Band gaps of crystals of space group Pm

For 12 crystals of space group Pm, band gaps as calculated with HSE06 using VASP. Geometries come from a relaxation with r2SCAN+D3(BJ). Mean atomic mass: from the formula, not from the calculations.

| crystal | mean atomic mass (u) | band gap (eV) |
|---|---|---|
| Zr2P3I3 | 82.01 | 0.00 |
| Hf2P3I3 | 103.83 | 0.00 |
| InSb3Te6 | 124.57 | 0.20 |
| Ti2TeSe2S | 68.89 | 0.46 |
| ZrSnSe2S2 | 72.00 | 0.49 |
| Bi3SbTe6 | 151.43 | 0.70 |
| Sc2SbAsTe2Se4 | 85.77 | 0.81 |
| Sc2BiSbTe6 | 118.63 | 1.06 |
| Mo2TeSe2S | 84.92 | 1.11 |
| WSeS | 98.29 | 1.41 |
| Sb4Se3S3 | 82.01 | 1.43 |
| ZrTiP2Cl2 | 45.32 | 2.19 |

Mean atomic mass and band gap show no clear relation in this table.